Elastic constant C44, elastic constant C13, Young's modulus and lattice parameter c of crystals of space group P6_3mc

Here are the elastic constant C44, elastic constant C13, Young's modulus and lattice parameter c for 9 crystals of space group P6_3mc. All values were calculated with LDA, using CP2K 2026.2.

```
crystal,C44 (GPa),C13 (GPa),Young's modulus (GPa),c (Å)
SnS2,14,17.7,66.3,11.30
SnSe2,13,21.2,55.6,11.74
CaHgSO,13,55.7,53.3,12.10
RbSnAs,20,18.4,47.3,12.93
MoTeSe,21,14.8,87.6,13.30
CsSnAs,21,19.6,45.6,13.40
ZnPbTe2,5,12.3,29.8,16.64
Al2TeSe,8,9.8,42.3,16.65
In2TeSe,8,13.4,34.4,17.00
```

The 4 crystals that contain tin have a mean elastic constant C44 of 17 GPa, the others one of 11 GPa. On the whole, the elastic constant C44 tends to be higher where the Young's modulus is higher. SnSe2 and CsSnAs go against this. The Young's modulus of SnSe2 is higher (55.6 GPa against 45.6 GPa), but its elastic constant C44 is lower than that of CsSnAs (13 GPa against 21 GPa).